# Surface energy and mean nearest-neighbour distance computed for films that contain indium

The table below lists the surface energy and mean nearest-neighbour distance of 13 films that contain indium, all calculated with PET-MAD-S 1.6 in UPET 0.3.1.

```
crystal	crystal structure	film	surface energy (J/m²)	mean nearest-neighbour distance (Å)
Sc5InN6(100)	C2/m	9.5 Å	2.89	2.1268
YIn2N3(10-10)	P-3m1	11.8 Å	2.55	2.2361
Sc3AlIn2N6(100)	C2/m	9.5 Å	2.20	2.1260
InAlN2(010)	Pna2_1	16.6 Å	1.89	1.9298
In2O3(0001)	R-3c	14.6 Å	1.40	2.0920
In2Si2O7(110)	C2/m	10.5 Å	1.01	1.7181
AlInP2(11-20)	R3m	6.0 Å	0.87	2.3814
Ga2InAsP2(010)	Imm2	6.0 Å	0.79	2.4234
Al2In3P5(11-20)	R3m	8.2 Å	0.76	2.4276
GaIn2AsP2(010)	Cc	12.3 Å	0.67	2.4349
Al2In3Sb3As2(100)	Imm2	6.7 Å	0.59	2.6333
GaInSb2(11-20)	R3m	6.7 Å	0.50	2.6886
In8CuAu(010)	C222	6.0 Å	0.50	2.7684
```

On the whole, the surface energy goes down as the mean nearest-neighbour distance goes up: where the mean nearest-neighbour distance is larger, the surface energy is mostly lower. Compare Sc5InN6(100) with In2Si2O7(110): the mean nearest-neighbour distance is 2.1268 Å for Sc5InN6(100) and 1.7181 Å for In2Si2O7(110), so Sc5InN6(100) has the larger mean nearest-neighbour distance. Even so, its surface energy of 2.89 J/m² is higher than the 1.01 J/m² of In2Si2O7(110). A similar mean nearest-neighbour distance does not guarantee a similar surface energy. Sc5InN6(100) and In2O3(0001) sit at 2.1268 Å and 2.0920 Å, yet their surface energy values are 2.89 J/m² and 1.40 J/m².